# Summary of calculated Poisson's ratio and longitudinal speed of sound in crystals that contain nitrogen

Below are 11 crystals that contain nitrogen with their Poisson's ratio and longitudinal speed of sound, each calculated with r2SCAN using the unnamed plane-wave code.

```
crystal      structure  Poisson's ratio  longitudinal speed of sound (km/s)
Ti2N            rutile           0.2633                                 8.8
YScAlN3           P3m1           0.2542                                 8.6
Nb3MoN4          P-6m2           0.2630                                 8.4
TaMo3N4          P-6m2           0.2330                                 8.0
GaN        zinc blende           0.2595                                 7.5
ScHfN2          P4/mmm           0.1988                                 7.4
Ta5Nb3N8          Amm2           0.2328                                 7.2
W2PN3               Cm           0.2628                                 6.9
Hf2VCN2           P3m1           0.2208                                 6.5
AlGaIn4N6         P3m1           0.3131                                 6.2
MgSn3C4N8         R-3m           0.3459                                 5.2
```

Of all the crystals listed, Ti2N has the highest longitudinal speed of sound (8.8 km/s) and MgSn3C4N8 the lowest (5.2 km/s). Sorting the crystals by Poisson's ratio does not put them in any recognizable order of longitudinal speed of sound. For Ti2N and W2PN3, the Poisson's ratio hardly differs (0.2633 against 0.2628), whereas the longitudinal speed of sound does (8.8 km/s against 6.9 km/s).